For 15 crystals of space group I-4m2 that contain germanium, the band gaps were computed with PBEsol, using ABINIT. The results are given in the table. No calculation was needed for the mean atomic mass, since it follows from the formula.

```
crystal,band gap (eV),mean atomic mass (u)
ScNbSiGeO8,3.1,30.55
Si9Ge,0.4,32.54
ScNbGe2O8,3.2,34.26
HfSi2GeO8,1.6,36.27
Sc2GeS4,0.2,41.54
HfSiGeSnO8,2.2,43.83
ZrHfGe2O8,4.3,45.25
HfSi4Ge2C3,0.0,47.21
HfGe2SnO8,2.4,47.54
HfGeO4,3.0,52.52
Si2Ge3Sn,0.2,65.46
Zr2Ge2SnC,0.0,76.40
GeBi2S4,0.0,88.40
Zr2Ge2PbC,0.0,91.15
GeBi2Te4,0.0,143.00
```

Compare HfSi4Ge2C3 and HfGe2SnO8. Their mean atomic masses are almost equal, 47.21 u and 47.54 u, while the band gap is 0.0 eV for HfSi4Ge2C3 and 2.4 eV for HfGe2SnO8. Crystals with a higher mean atomic mass mostly have a smaller band gap, though this is a tendency and not a strict rule. The trend does not hold for ZrHfGe2O8 and Si9Ge. The mean atomic mass is 45.25 u for ZrHfGe2O8 and 32.54 u for Si9Ge, while the band gap is 4.3 eV and 0.4 eV respectively, so the band gap of ZrHfGe2O8 is larger. If we separate out the 7 crystals that contain oxygen, their mean band gap comes to 2.8 eV, against 0.1 eV for the rest.